## On the electron affinity, ionisation energy and minimum direct gap of films with (110) faces

Set out below are the electron affinity, ionisation energy and minimum direct gap of 7 films with (110) faces. Every value was calculated with VASP, using LAK. The geometries used here are those obtained from an earlier relaxation with PBEsol.

```
crystal       crystal structure                    film  electron affinity (eV)  ionisation energy (eV)  minimum direct gap (eV)
MgO(110)              rock salt                   7.4 Å                   2.517                    4.89                    2.371
CaTe(110)             rock salt                  11.1 Å                   2.704                    4.40                    1.699
SiSn(110)           zinc blende         8.5 Å, H-capped                   3.060                    4.81                    1.745
In2SbAs(110)                  –  9 Å, Sb at the surface                   3.616                    4.61                    1.062
InP(110)                      –   8 Å, P at the surface                   3.779                    5.62                    1.930
AlSb(110)           zinc blende                  10.9 Å                   4.126                    5.01                    1.574
BP(110)             zinc blende                   6.4 Å                   5.005                    6.09                    1.994
```

Of the crystals in the table, BP(110) has the highest ionisation energy, at 6.09 eV, and CaTe(110) the lowest, at 4.40 eV. A higher ionisation energy tends to accompany a larger electron affinity in this table. The tendency does not hold for MgO(110) and In2SbAs(110). Although the ionisation energy of MgO(110) is higher (4.89 eV as against 4.61 eV), its electron affinity of 2.517 eV is smaller than the 3.616 eV of In2SbAs(110).